### Point defects in crystals that contain niobium and their calculated distance to the site's neighbours and change in volume per atom

Calculated values of the distance to the site's neighbours and change in volume per atom for 14 point defects in crystals that contain niobium are summarized below. The calculations used PET-OMAD-S as implemented in UPET 0.3.1.

| crystal | crystal structure | defect | mean distance to neighbours (Å) | change in volume (%) |
|---|---|---|---|---|
| KNbO3 | Amm2 | W-doped, cell of 30 atoms | 1.94 | -2.10 |
| Ta4Nb4CN3 | P3m1 | W-doped, cell of 48 atoms | 2.14 | -0.29 |
| NbMoN2 | Pmm2 | 12.5% C | 2.19 | 0.38 |
| HfTa2NbN4 | P-6m2 | Ti-doped, cell of 32 atoms | 2.20 | -1.10 |
| TaNb3C4 | Pmm2 | Ti-doped, cell of 32 atoms | 2.21 | -0.51 |
| NbNO | P2_1/c | 12.5% P | 2.22 | 2.63 |
| Nb2AsC | P6_3/mmc | 12.5% B | 2.25 | 0.41 |
| Zr2NbMoC4 | C2/m | B-doped, cell of 32 atoms | 2.30 | 0.58 |
| Hf2Ta2NbC5 | R3m | Pb-doped, cell of 30 atoms | 2.36 | 2.55 |
| TaNb3N4 | Pmm2 | 16.7% Sb | 2.38 | 3.49 |
| Nb2Si3C5 | P3m1 | 16.7% Sb | 2.41 | 11.26 |
| NbCo3 | Cu3Au type | Ta-doped, cell of 32 atoms | 2.54 | 0.00 |
| TaNbMo4P6 | Cm | Sb-doped, cell of 24 atoms | 2.64 | 3.01 |
| Nb | bcc | 12.5% Ba | 2.90 | 6.55 |

A larger distance to the site's neighbours is mostly accompanied by a larger change in volume per atom in this set, though not in every case. An example that departs from the trend is Ta-doped NbCo3. Its distance to the site's neighbours of 2.54 Å lies above the 2.22 Å of NbNO with 12.5% P, yet its change in volume per atom is smaller: 0.00 % against 2.63 %. The distance to the site's neighbours hardly distinguishes TaNb3N4 with 16.7% Sb from Nb2Si3C5 with 16.7% Sb, with 2.38 Å and 2.41 Å. Their changes in volume per atom, however, are 3.49 % and 11.26 %. The distance to the site's neighbours ranges from 1.94 Å for W-doped KNbO3 to 2.90 Å for Nb with 12.5% Ba.